## Calculated band gap, electron affinity and ionisation energy for films that contain chlorine

The table below lists the band gap, electron affinity and ionisation energy of 8 films that contain chlorine, as calculated with HSE06 in Quantum ESPRESSO. Structural relaxation was carried out beforehand, with PBE.

| crystal | crystal structure | film | band gap (eV) | electron affinity (eV) | ionisation energy (eV) |
|---|---|---|---|---|---|
| TiBrCl(100) | P4/nmm | 11.5 Å | 2.83 | 3.1 | 5.97 |
| Rb2KCl3(110) | – | 8 Å, Rb at the surface | 5.22 | 0.9 | 6.16 |
| Si3Cl(111) | – | 10 Å, H-capped, Cl at the surface | 1.63 | 4.7 | 6.31 |
| KCl(110) | – | 8 Å, K at the surface | 5.27 | 1.1 | 6.39 |
| CsCl(001) | – | 11 Å, Cs at the surface | 5.74 | 0.9 | 6.67 |
| KNa2Cl3(110) | – | 8 Å, Na at the surface | 4.60 | 2.3 | 6.91 |
| CsAg2Cl3(001) | – | 11 Å, Ag at the surface | 2.58 | 5.2 | 7.81 |
| LaCl3(0001) | P6_3/m | 4.4 Å | 6.47 | 2.7 | 9.20 |

As the band gap increases, the electron affinity mostly decreases. LaCl3(0001) and Rb2KCl3(110) form an exception: with band gap values of 6.47 eV and 5.22 eV, the electron affinity of LaCl3(0001) (2.7 eV) is larger than that of Rb2KCl3(110) (0.9 eV).